The following table covers 11 point defects in crystals that contain platinum and gives their maximum shift of a host atom and outward shift of the neighbours as calculated with EAM in LAMMPS.

```
crystal     crystal structure                                                               defect  max. shift of a host atom (Å)  mean outward shift of neighbours (Å)
FeNi3Pt4                P-4m2          Fe-on-Ni antisite (next to 4 Ni and 8 Pt), cell of 32 atoms                          0.009                                  0.00
FeNi4Pd2Pt               P4mm    Fe-on-Ni antisite (next to 4 Ni, 4 Pd and 4 Pt), cell of 32 atoms                          0.023                                  0.00
Pd3Pt              Cu3Au type                                         Pt vacancy, cell of 31 atoms                          0.035                                 -0.04
FeCo6Pt                P4/mmm                                         Fe vacancy, cell of 31 atoms                          0.043                                 -0.03
PdPt                   P4/mmm                                         Pd vacancy, cell of 31 atoms                          0.062                                 -0.06
CoCuPt2                  Pmmm                                         Cu vacancy, cell of 31 atoms                          0.072                                 -0.04
AlCuPt2                  Pmmm  Cu vacancy, +1% biaxial strain in the (100) plane, cell of 31 atoms                          0.072                                 -0.04
Pd2Pt                   P-3m1                 Pd vacancy (next to 6 Pd and 6 Pt), cell of 23 atoms                          0.077                                 -0.04
Au3Pt              Cu3Au type                                         Au vacancy, cell of 31 atoms                          0.093                                 -0.04
Au3Pt5                 I4/mmm                 Au vacancy (next to 4 Au and 8 Pt), cell of 31 atoms                          0.102                                 -0.05
AgAu2Pt3                 Amm2                           Au vacancy (site 1 of 2), cell of 35 atoms                          0.106                                 -0.05
```

Crystals with a larger outward shift of the neighbours mostly have a smaller maximum shift of a host atom. One exception is the Au vacancy in Au3Pt compared with the Pd vacancy in PdPt. Its outward shift of the neighbours is larger (-0.04 Å against -0.06 Å), while its maximum shift of a host atom is larger (0.093 Å against 0.062 Å). At 0.106 Å, the maximum shift of a host atom of the Au vacancy in AgAu2Pt3 is the largest in the set. The Fe-on-Ni antisite in FeNi3Pt4 has the smallest, 0.009 Å.